## Films with (10-10) faces: computed work function and density of states near the Fermi level

This table holds 11 films with (10-10) faces. Its columns give the work function and density of states near the Fermi level. All values came from PBEsol calculations in Quantum ESPRESSO.

| crystal | crystal structure | film | work function (eV) | DOS within 0.2 eV of the Fermi level (states/eV per atom) |
|---|---|---|---|---|
| Ni3Mo2P(10-10) | P6_3/mmc | 8.1 Å | 4.84 | 1.065 |
| ZnNiTe2(10-10) | P-3m1 | 7.3 Å | 4.73 | 0.476 |
| CdNiSn2(10-10) | P-3m1 | 3.7 Å | 4.37 | 0.761 |
| TaN(10-10) | P-62m | 12.0 Å | 4.44 | 0.339 |
| CaMg2(10-10) | P6_3/mmc | 16.1 Å | 3.19 | 0.756 |
| NbN(10-10) | NiAs type | 5.1 Å | 3.63 | 0.780 |
| VBe2(10-10) | P6_3/mmc | 7.5 Å | 4.20 | 0.650 |
| Zr2TaC3(10-10) | P-3m1 | 5.6 Å | 3.56 | 0.373 |
| Al2Cu(10-10) | CdI2 type | 4.9 Å | 4.37 | 0.462 |
| WMoGe2(10-10) | – | 8 Å, Ge at the surface | 4.49 | 0.717 |
| Ti3Mo3P2N4(10-10) | – | 7 Å, P at the surface | 5.01 | 0.651 |

- Knowing the work function did not help to predict the density of states near the Fermi level here. The two were not clearly related.
- By work function, CdNiSn2(10-10) and TaN(10-10) were almost twins, with 4.37 eV and 4.44 eV. By density of states near the Fermi level they were not, with 0.761 states/eV per atom and 0.339 states/eV per atom.
- Ni3Mo2P(10-10) had the highest density of states near the Fermi level in the table, 1.065 states/eV per atom. TaN(10-10) had the lowest, 0.339 states/eV per atom.
- Among the crystals that contain molybdenum, 3 in all, the density of states near the Fermi level averaged 0.811 states/eV per atom. The remaining crystals averaged 0.575 states/eV per atom.